Computed elastic constant C13 and longitudinal speed of sound across crystals of three elements

The table below lists elastic constant C13 and longitudinal speed of sound for 19 crystals of three elements. All values were calculated with PBEsol in VASP.

<table>
<tr><th>crystal</th><th>C13 (GPa)</th><th>longitudinal speed of sound (km/s)</th></tr>
<tr><td>Al2GaN3 (P-3m1)</td><td>71.4</td><td>9.821</td></tr>
<tr><td>ZrV2C3 (I4/mmm)</td><td>116.0</td><td>9.076</td></tr>
<tr><td>Mg3SeO6 (R-3)</td><td>87.5</td><td>7.918</td></tr>
<tr><td>SrZrO3 (P4/mbm)</td><td>96.9</td><td>7.177</td></tr>
<tr><td>Ce2TiO6 (P-3m1)</td><td>161.3</td><td>6.844</td></tr>
<tr><td>MoSiAs (P4/nmm)</td><td>120.8</td><td>6.384</td></tr>
<tr><td>TaCo2Ag (P4/mmm)</td><td>196.5</td><td>5.398</td></tr>
<tr><td>Ga3As2N (I-4m2)</td><td>66.2</td><td>5.233</td></tr>
<tr><td>Li2CuAs (P6_3/mmc)</td><td>12.0</td><td>5.088</td></tr>
<tr><td>GaIn5P6 (P3m1)</td><td>37.1</td><td>4.920</td></tr>
<tr><td>In4SbP3 (I-42m)</td><td>46.7</td><td>4.370</td></tr>
<tr><td>Li2CuSb (P6_3/mmc)</td><td>8.0</td><td>4.364</td></tr>
<tr><td>Ca4Bi2O (I4/mmm)</td><td>26.4</td><td>4.086</td></tr>
<tr><td>ZnCdSe2 (R3m)</td><td>39.0</td><td>3.900</td></tr>
<tr><td>NaInSe2 (R-3m)</td><td>22.2</td><td>3.826</td></tr>
<tr><td>In3SbN2 (I-4m2)</td><td>77.8</td><td>3.747</td></tr>
<tr><td>BaCa2Sb2 (P-3m1)</td><td>22.6</td><td>3.684</td></tr>
<tr><td>AlIn4Sb5 (I-4m2)</td><td>34.4</td><td>3.666</td></tr>
<tr><td>CsSbF6 (R-3)</td><td>3.8</td><td>2.191</td></tr>
</table>

The elastic constant C13 and the longitudinal speed of sound broadly rise together: where the elastic constant C13 is higher, the longitudinal speed of sound is mostly higher. Compare In3SbN2 and Li2CuAs: the elastic constant C13 is higher for In3SbN2 (77.8 GPa against 12.0 GPa), while the longitudinal speed of sound of In3SbN2 is lower (3.747 km/s against 5.088 km/s).

The mean elastic constant C13 comes to 32.2 GPa across the 6 crystals that contain antimony, and to 81.0 GPa across the others. In this set, the elastic constant C13 spans 3.8 GPa (CsSbF6) to 196.5 GPa (TaCo2Ag).